Using GPAW with rSCAN, band gaps were calculated for 12 crystals of space group C2/m. The table gives the results. Geometries come from an earlier relaxation with PBE. Unlike the other columns, the mean atomic mass needs no calculation, only the formula.

| crystal | band gap (eV) | mean atomic mass (u) |
|---|---|---|
| Ga6SbPSe4 | 0.00 | 74 |
| NbW2Si6 | 0.00 | 70 |
| Ta2O5 | 3.61 | 63 |
| Si2Sn | 0.44 | 58 |
| Zr2HfTiS8 | 0.39 | 55 |
| Nb2O5 | 2.98 | 38 |
| Zn2Al5 | 0.00 | 38 |
| Ga2O3 | 2.56 | 37 |
| Si4Ge | 0.79 | 37 |
| V2Zn2O7 | 2.53 | 31 |
| MgSiO3 | 5.20 | 20 |
| Na2CO3 | 4.48 | 18 |

Broadly, where the mean atomic mass is higher, the band gap is smaller. Ta2O5 and Si4Ge go against this: Ta2O5 has the higher mean atomic mass (63 u against 37 u), yet its band gap is larger, 3.61 eV against 0.79 eV. Si2Sn is a further exception: its mean atomic mass of 58 u is higher than the 38 u of Zn2Al5, yet its band gap, 0.44 eV, is larger than that of Zn2Al5 (0.00 eV). Averaged over the 6 crystals that contain oxygen, the band gap is 3.56 eV, against 0.27 eV for the rest.